Density and mean nearest-neighbour distance in a set of crystals that contain copper

Below you'll find density and mean nearest-neighbour distance of 12 crystals that contain copper, as calculated with MACE-MPA-0 in MACE. Keep in mind that the mean atomic mass is simply worked out from the formula.

```
crystal             mean atomic mass (u)  density (g/cm³)  mean nearest-neighbour distance (Å)
Al6Cu5Rh (Pmmm)                    48.54              6.1                               2.5771
Mg3Cu2O5 (R-3m)                    28.00              4.8                               2.1222
Cu4TeSe5 (I4/m)                    77.66              6.8                               2.5791
Co2NiCu3Ir2 (P2)                   93.95             12.6                               2.5564
Al8Cu2PtRu (C222)                  53.26              5.7                               2.5621
Mg2InCuS4 (I-42m)                  44.40              3.3                               2.4004
Al2Ni3Cu (P4/mmm)                  48.93              6.9                               2.4667
CuPd2Sn (P4/mmm)                   98.77             10.3                               2.7487
Cu2AgSn (P2_1/m)                   88.42              9.1                               2.6763
ScIn3Cu4O8 (P2/m)                  48.22              5.7                               1.9390
MgCu2Sn (P6_3/mmc)                 67.53              6.7                               2.5556
CoCuRu2 (Pmmm)                     81.15             10.7                               2.5890
```

CuPd2Sn has the largest mean nearest-neighbour distance here (2.7487 Å), and ScIn3Cu4O8 the smallest (1.9390 Å). Crystals with a larger mean nearest-neighbour distance mostly have a higher mean atomic mass as well, though not in every case.

Not every crystal follows the trend. For Al6Cu5Rh the mean nearest-neighbour distance is 2.5771 Å, larger than the 2.5556 Å of MgCu2Sn, and still its mean atomic mass (48.54 u) is lower than that of MgCu2Sn (67.53 u). Another case that goes against the trend is Cu4TeSe5 versus Co2NiCu3Ir2. Cu4TeSe5 has the larger mean nearest-neighbour distance (2.5791 Å against 2.5564 Å), yet its mean atomic mass of 77.66 u is lower than the 93.95 u of Co2NiCu3Ir2. With mean nearest-neighbour distance values of 2.5564 Å and 2.5621 Å, Co2NiCu3Ir2 and Al8Cu2PtRu are nearly matched, whereas their mean atomic mass comes out at 93.95 u and 53.26 u.